### On the density of states near the Fermi level and Fermi velocity of crystals that contain titanium

Using the unnamed code with HISS, we computed density of states near the Fermi level and Fermi velocity for 7 crystals that contain titanium. The values follow. These calculations use structures relaxed with r2SCAN. The mean atomic mass is not a calculated result but follows from the formula.

| crystal | structure | DOS within 0.2 eV of the Fermi level (states/eV per atom) | mean atomic mass (u) | mean Fermi velocity (×10⁵ m/s) |
|---|---|---|---|---|
| Ti2AlN | R3m | 0.319 | 34 | 5.2 |
| Ti2SiN | R3m | 0.224 | 34 | 7.5 |
| Ti2GaN | R3m | 0.320 | 45 | 4.9 |
| TiAlCu2 | Heusler | 0.312 | 50 | 6.9 |
| Ti2InN | R3m | 0.399 | 56 | 4.1 |
| Ti2TaBi | P4/mmm | 0.660 | 121 | 3.9 |
| TiAu | P4/nmm | 0.357 | 122 | 5.9 |

With 7.5 ×10⁵ m/s, Ti2SiN tops the table in Fermi velocity. At the bottom is Ti2TaBi, with 3.9 ×10⁵ m/s. Broadly, a crystal with a higher Fermi velocity has a lower density of states near the Fermi level.

One case against the tendency is TiAu versus Ti2AlN: Fermi velocity 5.9 ×10⁵ m/s against 5.2 ×10⁵ m/s, but density of states near the Fermi level 0.357 states/eV per atom against 0.319 states/eV per atom, so the density of states near the Fermi level of TiAu is higher. The Fermi velocity drops steadily down the group (Ti2AlN 5.2 ×10⁵ m/s, Ti2GaN 4.9 ×10⁵ m/s, Ti2InN 4.1 ×10⁵ m/s).